Calculated values of elastic constant C13 and mean nearest-neighbour distance are given for 14 crystals of space group P-62m. The calculations used PET-OMat-S in UPET.

| crystal | C13 (GPa) | mean nearest-neighbour distance (Å) |
|---|---|---|
| Ba2NaLiAs2 | 19.88 | 3.113 |
| Hf3P2S3 | 31.00 | 2.564 |
| ThCoSn | 84.35 | 2.849 |
| Zr12MnNiTe4 | 84.56 | 2.817 |
| HfZnGa | 87.05 | 2.674 |
| TiAgGe | 95.37 | 2.637 |
| Hf6Ga2W | 104.31 | 2.828 |
| LiRuP | 104.56 | 2.396 |
| Ti3Ni3SiGe2 | 126.88 | 2.463 |
| VPtSi | 131.51 | 2.451 |
| VPdSi | 131.90 | 2.477 |
| Co2NiPdAs2 | 132.24 | 2.383 |
| VNiSi | 145.34 | 2.363 |
| AlRu3W3Si2 | 185.66 | 2.472 |

On the whole, the mean nearest-neighbour distance falls as the elastic constant C13 rises. Compare Hf6Ga2W with Hf3P2S3: the elastic constant C13 is 104.31 GPa against 31.00 GPa, so higher for Hf6Ga2W, while the mean nearest-neighbour distance of Hf6Ga2W is larger, 2.828 Å against 2.564 Å. Splitting the table, the 5 crystals that contain silicon give a mean elastic constant C13 of 144.26 GPa, and the rest give 82.59 GPa.